## Computed distance to the site's neighbours and maximum gap near the Fermi level in point defects in crystals that contain magnesium

For 9 point defects in crystals that contain magnesium, we collect here the distance to the site's neighbours and maximum gap near the Fermi level as obtained from PBEsol calculations carried out in VASP 6.6.1.

| crystal | crystal structure | defect | mean distance to neighbours (Å) | max. gap near the Fermi level (eV) |
|---|---|---|---|---|
| MgZnSiO4 | I2_12_12_1 | Al-doped, cell of 28 atoms | 1.794 | 3.120 |
| KMgF3 | cubic perovskite | Al-doped, cell of 35 atoms | 1.862 | 6.788 |
| Mg5ZnO6 | P31m | 20% Ga | 1.915 | 2.275 |
| MgAlInO4 | R3m | Zn-doped, cell of 28 atoms | 1.997 | 2.214 |
| MgSiO3 | R-3 | Al-doped, cell of 40 atoms | 2.022 | 5.551 |
| BaSrMgTeO6 | F-43m | 8.33% N | 2.052 | 1.081 |
| Mg3CdO4 | P4/mmm | Fe-doped, −2% biaxial strain in the (001) plane, cell of 32 atoms | 2.210 | 0.892 |
| MgZnSe2 | R3m | 25% P | 2.501 | 1.010 |
| Mg2SeS | P-4m2 | P-doped, cell of 32 atoms | 2.519 | 2.041 |

Crystals with a larger distance to the site's neighbours tend to have a smaller maximum gap near the Fermi level. Among the departures from this tendency is Al-doped MgSiO3. Its distance to the site's neighbours of 2.022 Å exceeds the 1.915 Å of Mg5ZnO6 with 20% Ga, whereas its maximum gap near the Fermi level (5.551 eV) is larger than the 2.275 eV found for Mg5ZnO6 with 20% Ga. The mean distance to the site's neighbours is 1.998 Å among the 6 crystals that contain oxygen and 2.294 Å among the remaining ones. At one end of the range stands P-doped Mg2SeS, with a distance to the site's neighbours of 2.519 Å, and at the other Al-doped MgZnSiO4, with 1.794 Å. Although the distance to the site's neighbours of Zn-doped MgAlInO4 (1.997 Å) is close to that of Al-doped MgSiO3 (2.022 Å), the maximum gap near the Fermi level is quite different: 2.214 eV for Zn-doped MgAlInO4 against 5.551 eV for Al-doped MgSiO3.